**Data: distance to the site's neighbours, change in volume per atom and substitution energy of hafnium-doped crystals**

Calculated distance to the site's neighbours, change in volume per atom and substitution energy of 9 hafnium-doped crystals are given below. Method: PBE. Program: Quantum ESPRESSO.

```
crystal,crystal structure,defect,mean distance to neighbours (Å),change in volume (%),substitution energy (eV)
TiTa2NiO8,Imm2,"Hf-doped, cell of 36 atoms",2.0827,0.239,-0.6
TiN,rock salt,"Hf-doped, cell of 32 atoms",2.1714,1.714,0.2
La2O3,P-3m1,"Hf-doped, cell of 30 atoms",2.2397,-2.511,2.0
ZrN,I4/mmm,"Hf-doped, −0.75% biaxial strain in the (001) plane, cell of 32 atoms",2.2525,-0.111,0.0
NbN,WC type,"Hf-doped, cell of 36 atoms",2.2642,0.475,-0.3
YB2,P6/mmm,"Hf-doped, cell of 24 atoms",2.6304,-2.468,-1.0
TiSi2,Fddd,"Hf-doped, cell of 36 atoms",2.7435,1.309,0.4
Al5CuWMo,P4/mmm,"Hf-doped, cell of 32 atoms",2.7741,1.741,0.3
ZrNi5,F-43m,"Hf-doped, cell of 24 atoms",2.8007,-0.297,-0.1
```

Substitution energy: maximum 2.0 eV (Hf-doped La2O3), minimum -1.0 eV (Hf-doped YB2). The data show no clear dependence of change in volume per atom on substitution energy.